For 10 crystals that contain hafnium, we calculated the volume per atom and density with r2SCAN, using VASP, and the results are collected in the table below.

```json
[
  {"crystal": "HfSnS4", "structure": "Pmma", "volume per atom (Å³)": 24.9, "density (g/cm³)": 4.728},
  {"crystal": "HfTi3O8", "structure": "I-42m", "volume per atom (Å³)": 10.2, "density (g/cm³)": 6.132},
  {"crystal": "Ba4ZrHfTi2O12", "structure": "I4/mmm", "volume per atom (Å³)": 13.8, "density (g/cm³)": 6.681},
  {"crystal": "HfTi2AlN", "structure": "Cmcm", "volume per atom (Å³)": 14.7, "density (g/cm³)": 7.102},
  {"crystal": "ZrHfTaNbO8", "structure": "Cmm2", "volume per atom (Å³)": 12.3, "density (g/cm³)": 7.563},
  {"crystal": "ZrHfTi2N4", "structure": "I-4m2", "volume per atom (Å³)": 10.8, "density (g/cm³)": 8.126},
  {"crystal": "Hf3Ti4N7", "structure": "Immm", "volume per atom (Å³)": 10.5, "density (g/cm³)": 9.336},
  {"crystal": "HfZnN2", "structure": "P3m1", "volume per atom (Å³)": 12.0, "density (g/cm³)": 9.411},
  {"crystal": "HfRuSi", "structure": "half-Heusler", "volume per atom (Å³)": 18.0, "density (g/cm³)": 9.453},
  {"crystal": "HfO2", "structure": "Pbcn", "volume per atom (Å³)": 12.1, "density (g/cm³)": 9.626}
]
```

The density ranges from 4.728 g/cm³ for HfSnS4 up to 9.626 g/cm³ for HfO2. The data give no clear sign that the volume per atom depends on the density in this set. Density is the mean atomic mass divided by the volume per atom. With the mass in u and the volume in Å³, multiplying the quotient by 1.6605 gives the density in g/cm³. Hf3Ti4N7 and HfRuSi have nearly the same density (9.336 g/cm³ and 9.453 g/cm³), but their volume per atom differs clearly, at 10.5 Å³ and 18.0 Å³.